# Lattice parameter c and band gap of crystals of space group Pnnm

The table below lists lattice parameter c and band gap for 7 crystals of space group Pnnm, all calculated with AM05 in VASP 6.6.1.

```
crystal,c (Å),band gap (eV)
Mg2C3,3.7152,1.611
Bi2SO2,3.8227,0.804
RuP2,2.8499,0.446
RuAs2,2.9565,0.440
RuSb2,3.1666,0.000
MnS2,3.1741,0.000
FeTe2,3.8310,0.000
```

In this table, lattice parameter c and band gap don't appear to be related in any clear way. Bi2SO2 and FeTe2 have nearly the same lattice parameter c (3.8227 Å and 3.8310 Å), yet their band gap differs clearly, 0.804 eV against 0.000 eV. Going down the group in RuP2 0.446 eV, RuAs2 0.440 eV, RuSb2 0.000 eV, the band gap falls at every step.